**Calculated net spin moment per atom and density of crystals that contain arsenic**

The calculations cover 9 crystals that contain arsenic. They were run with rev-vdW-DF2 in VASP. The table collects the resulting net spin moment per atom and density. The column for mean atomic mass comes from the chemical formula alone.

| crystal | net moment per atom (μB) | mean atomic mass (u) | density (g/cm³) |
|---|---|---|---|
| AlFeAs2O6 (Pmm2) | 0.500 | 32.87 | 4.69 |
| MnBeAsCl (Cm) | 0.000 | 43.58 | 4.04 |
| Mn2As3P2Cl3 (P31m) | 0.867 | 50.29 | 3.96 |
| VCrAs2Cl2 (P-6m2) | 0.071 | 53.95 | 5.01 |
| Mn2As3P2BrCl2 (Cm) | 0.870 | 54.74 | 4.20 |
| FeNiAsCl (Pmm2) | 0.662 | 56.23 | 5.23 |
| FeAs (Pnma) | 0.000 | 65.38 | 8.15 |
| Mn2AsBr (R3m) | 0.000 | 66.18 | 5.17 |
| MnPtAs (P4_2/mmc) | 1.453 | 108.31 | 9.93 |

The mean atomic mass and the density tend to go together. A higher mean atomic mass mostly comes with a higher density. An exception appears with Mn2As3P2Cl3 and AlFeAs2O6. Of the two, Mn2As3P2Cl3 has the higher mean atomic mass: 50.29 u versus 32.87 u. Its density, however, is lower: 3.96 g/cm³ versus 4.69 g/cm³. Density is mean atomic mass divided by volume per atom. Mn2As3P2Cl3 has the heavier atoms. But its volume per atom is 21.09 Å³, compared with 11.65 Å³ for AlFeAs2O6. That larger volume makes Mn2As3P2Cl3 the less dense crystal. The density is highest for MnPtAs (9.93 g/cm³). It is lowest for Mn2As3P2Cl3 (3.96 g/cm³).